For 18 silicon vacancies, the maximum shift of a host atom, outward shift of the neighbours and defect formation energy given below were calculated with MACE-MPA-0, using MACE.

```
crystal     crystal structure                                                                                         defect  max. shift of a host atom (Å)  mean outward shift of neighbours (Å)  defect formation energy (eV)
LaMg4Si3               P4/mmm                                                     Si vacancy (9-fold site), cell of 31 atoms                           0.19                                 -0.19                         1.414
Si5Ge4Sn                 Imm2                                                     Si vacancy (site 4 of 5), cell of 49 atoms                           2.39                                 -0.60                         0.783
V2Si3C5                  P3m1                                                     Si vacancy (site 2 of 3), cell of 39 atoms                           0.50                                  0.24                         5.344
SiGe                       Cm                                                     Si vacancy (site 3 of 4), cell of 31 atoms                           0.45                                 -0.36                         1.767
Ti2NiPtSi2             Pmc2_1                                                     Si vacancy (site 2 of 2), cell of 23 atoms                           0.15                                 -0.08                         3.038
Si3Sn                    P3m1                                                    Si vacancy (next to 4 Si), cell of 35 atoms                           2.28                                 -0.60                         0.755
NiPtSi2                  P4mm                                     Si vacancy (next to 4 Ni, 2 Pt and 4 Si), cell of 31 atoms                           0.10                                  0.01                         1.189
Zr2HfTiSi8                 Cm                                                     Si vacancy (site 7 of 8), cell of 35 atoms                           0.11                                  0.01                         1.853
NiMoSi           half-Heusler                                                                   Si vacancy, cell of 23 atoms                           0.08                                  0.05                         2.682
Ti3TaSi4                 Pmmm                                                     Si vacancy (site 2 of 2), cell of 31 atoms                           0.16                                 -0.04                         1.864
WMoSi4                 P4/mmm                                      Si vacancy (next to 1 Mo, 5 Si and 4 W), cell of 23 atoms                           0.09                                 -0.03                         2.207
Si4Ge7Sn                 P3m1                                                     Si vacancy (site 3 of 4), cell of 47 atoms                           1.97                                 -0.49                         1.480
ScVSi2                 Pmn2_1                                      Si vacancy (next to 4 Sc, 2 Si and 3 V), cell of 31 atoms                           0.15                                 -0.03                         1.960
Si2GeO6                    C2                                                                   Si vacancy, cell of 35 atoms                           0.56                                 -0.06                        15.491
Si11Ge                     Cm                                                    Si vacancy (site 3 of 11), cell of 35 atoms                           0.28                                 -0.23                         2.748
SiGe7                     R3m                                                                   Si vacancy, cell of 31 atoms                           0.65                                 -0.28                         1.850
Si2GeSn                  Pmm2  Si vacancy (next to 2 Ge and 2 Si), +1.5% biaxial strain in the (001) plane, cell of 31 atoms                           0.39                                 -0.28                         1.784
NiSi                    P2_13                                                                   Si vacancy, cell of 31 atoms                           0.12                                  0.06                         0.032
```

The maximum shift of a host atom tends to fall as the outward shift of the neighbours rises across the table. The Si vacancy in V2Si3C5 and the Si vacancy in Ti2NiPtSi2 are one exception. The Si vacancy in V2Si3C5 has the larger outward shift of the neighbours of the two, 0.24 Å compared with -0.08 Å, while its maximum shift of a host atom, 0.50 Å, is larger than that of the Si vacancy in Ti2NiPtSi2, 0.15 Å. The 4 crystals that contain tin have a mean outward shift of the neighbours of -0.49 Å, the others a mean of -0.07 Å. Defect energies are stated for neutral defects, with the pure elements as the reservoir for atoms added or removed.